For 13 crystals that contain cadmium, the band gaps were calculated with rVV10, using Quantum ESPRESSO. The values are given in the table below. The crystal structures had been relaxed with PBEsol before these calculations. It should be noted that the mean atomic mass is taken from the formula rather than from the calculations.

| crystal | band gap (eV) | mean atomic mass (u) |
|---|---|---|
| CdHg4Te5 (R3m) | 0.000 | 155.3 |
| HgCdTe2 (R3m) | 0.000 | 142.1 |
| Cd3HgTe3S (P3m1) | 0.000 | 119.1 |
| Cd3Sb2 (Pn-3m) | 0.000 | 116.2 |
| GaCd2AgTe4 (I-42m) | 0.365 | 114.1 |
| Cd4Te3Se (P-4m2) | 0.388 | 113.9 |
| ZnCdTe2 (R3m) | 0.628 | 108.2 |
| CdHg4S5 (R3m) | 0.000 | 107.5 |
| Cd4SnTeS4 (R3m) | 0.000 | 82.4 |
| MgZn2CdSe4 (P3m1) | 0.825 | 72.9 |
| Mg3Zn6Cd3Se8S4 (Cm) | 1.066 | 65.1 |
| CdCN2 (R-3m) | 2.182 | 38.1 |
| MgCd2C3N6 (C2/m) | 2.323 | 30.8 |

- Averaged over the 3 crystals that contain magnesium, the band gap is 1.405 eV, and averaged over the others, 0.356 eV.
- For most entries, a larger band gap is accompanied by a lower mean atomic mass.
- This does not hold for GaCd2AgTe4 and Cd4SnTeS4. The band gap of GaCd2AgTe4 is larger (0.365 eV against 0.000 eV), but its mean atomic mass is higher (114.1 u against 82.4 u).